Computed mean nearest-neighbour distance and lattice parameter c of crystals of space group P6_322 that contain nitrogen

Below are 7 crystals of space group P6_322 that contain nitrogen. Their mean nearest-neighbour distance and lattice parameter c come from PBE calculations carried out in VASP. The mean atomic mass is not a result of the calculations. It follows from the formula.

| crystal | mean nearest-neighbour distance (Å) | c (Å) | mean atomic mass (u) |
|---|---|---|---|
| Mg3N | 2.1827 | 5.14 | 22 |
| Ni3N | 1.8842 | 4.30 | 48 |
| Cd3N | 2.4010 | 5.75 | 88 |
| Cu3N | 1.9909 | 4.50 | 51 |
| Co3N | 1.8724 | 4.33 | 48 |
| Fe3N | 1.9037 | 4.31 | 45 |
| Zr3N | 2.2686 | 5.28 | 72 |

The lattice parameter c and the mean nearest-neighbour distance tend to rise together: a larger lattice parameter c usually means a larger mean nearest-neighbour distance. The tendency does not hold for Co3N and Ni3N. Although Co3N has the larger lattice parameter c, 4.33 Å compared with 4.30 Å, its mean nearest-neighbour distance of 1.8724 Å is smaller than the 1.8842 Å of Ni3N. Among these crystals, Ni3N has the smallest lattice parameter c, 4.30 Å, while that of Cd3N is largest, 5.75 Å.